Calculations with PW91 in SIESTA provided the volume per atom, formation energy and density of 15 crystals of three elements, which are summarized in the table below.

```
crystal             volume per atom (Å³)  formation energy (eV/atom)  density (g/cm³)
Y2Sc3N5 (I4/mmm)                  12.934                     -2.0771            4.914
AlCu9Pt2 (P4/mmm)                 12.729                     -0.1642           10.753
Li2MgPb (P6_3/mmc)                23.418                     -0.2392            4.350
Hf3GeO8 (Pmmm)                    12.157                     -3.0184            8.379
Al3CoCu (P3m1)                    14.375                     -0.4035            4.700
BaNaP (P-62m)                     28.999                     -0.9255            3.651
LiInO (P4/mmm)                    14.043                     -1.2267            5.430
TiZnO3 (C2/m)                     11.640                     -2.4386            4.601
TaInO4 (P2/c)                     12.565                     -2.3880            7.924
LiTaO3 (R3c)                      10.864                     -2.9044            7.211
NiCu9Pt2 (P4/mmm)                 12.447                     -0.0780           11.349
ZrNb5C6 (C2/m)                    11.588                     -0.7004            7.497
KBaI3 (P4/mbm)                    55.486                     -1.9004            3.335
ZrTi7N4 (Cm)                      12.959                     -1.4710            5.150
Ba2SO5 (C2/m)                     18.294                     -2.3037            4.388
```

Among these crystals, NiCu9Pt2 has the highest density (11.349 g/cm³), while KBaI3 has the lowest (3.335 g/cm³). When the crystals are compared pairwise, the one with the larger volume per atom mostly has the lower density.

Against this trend, AlCu9Pt2 has a larger volume per atom than TiZnO3 (12.729 Å³ versus 11.640 Å³), and still the density of AlCu9Pt2 is higher: 10.753 g/cm³ against 4.601 g/cm³. Since density equals mean atomic mass over volume per atom, AlCu9Pt2 can be denser than TiZnO3 despite having more volume per atom. This is the case here, because its atoms weigh 82.42 u on average against 32.25 u for TiZnO3.